## Computed elastic constant C11 and lattice parameter c across crystals of space group P-31m that contain oxygen

For 10 crystals of space group P-31m that contain oxygen, we calculated the elastic constant C11 and lattice parameter c with PBEsol as implemented in VASP 6.6.1. The column for mean atomic mass is derived from the formula, not from the calculations.

\begin{tabular}{lrrr}
\hline
crystal & C11 (GPa) & c (Å) & mean atomic mass (u) \\
\hline
SrSb2O6 & 226.48 & 5.378 & 47.46 \\
PbSb2O6 & 227.37 & 5.366 & 60.75 \\
Ta2PbO6 & 241.69 & 5.282 & 73.90 \\
SnSb2O6 & 229.26 & 5.217 & 50.91 \\
HgAs2O6 & 298.93 & 5.009 & 49.60 \\
CdP2O6 & 439.39 & 4.915 & 30.04 \\
CdAs2O6 & 324.96 & 4.889 & 39.81 \\
PdAs2O6 & 325.41 & 4.591 & 39.14 \\
NiSb2O6 & 307.06 & 4.376 & 44.25 \\
Al2MoO6 & 448.00 & 4.260 & 27.32 \\
\hline
\end{tabular}

Of all crystals listed, Al2MoO6 has the highest elastic constant C11 (448.00 GPa), while SrSb2O6 has the lowest elastic constant C11 (226.48 GPa). There is a tendency for the elastic constant C11 to be lower where the lattice parameter c is larger.

A departure from this pattern appears for CdP2O6 and NiSb2O6. The lattice parameter c is larger for CdP2O6 (4.915 Å) than for NiSb2O6 (4.376 Å), yet the elastic constant C11 is higher for CdP2O6 (439.39 GPa) than for NiSb2O6 (307.06 GPa). With lattice parameter c values of 4.915 Å and 4.889 Å, CdP2O6 and CdAs2O6 are close in lattice parameter c. Their elastic constant C11 values, 439.39 GPa and 324.96 GPa, are clearly apart.